### Point defects in crystals that contain oxygen: distance to the site's neighbours, change in volume per atom and maximum gap near the Fermi level

Using the unnamed code at the PBEsol level, we have calculated the distance to the site's neighbours, change in volume per atom and maximum gap near the Fermi level of 6 point defects in crystals that contain oxygen, and the table below sets them side by side.

| crystal | crystal structure | defect | mean distance to neighbours (Å) | change in volume (%) | max. gap near the Fermi level (eV) |
|---|---|---|---|---|---|
| GaAgO2 | R-3m | 14.3% Hg | 2.2060 | 1.5 | 0.223 |
| Bi2SeO2 | I4/mmm | 20% Te | 3.5593 | 2.0 | 0.296 |
| Li2MnO3 | C2/m | N-doped, cell of 36 atoms | 2.0435 | 0.4 | 0.774 |
| Ta2O5 | Cmmm | 20% N, +0.8% biaxial strain in the (001) plane | 1.9199 | 0.7 | 1.489 |
| BaTiO3 | Pmm2 | 25% Nb, −1% biaxial strain in the (100) plane | 1.9925 | 1.1 | 1.973 |
| Sc2O3 | C2/m | F-doped, cell of 30 atoms | 2.2365 | 0.3 | 3.647 |

The maximum gap near the Fermi level is largest for F-doped Sc2O3, where it reaches 3.647 eV, and smallest for GaAgO2 with 14.3% Hg, where it comes to 0.223 eV. We can see a general tendency here: where the maximum gap near the Fermi level is larger, the change in volume per atom is mostly smaller. BaTiO3 with 25% Nb is one case that doesn't fit. Its maximum gap near the Fermi level of 1.973 eV is larger than the 0.774 eV of N-doped Li2MnO3. Its change in volume per atom of 1.1 % is larger than the 0.4 % of N-doped Li2MnO3.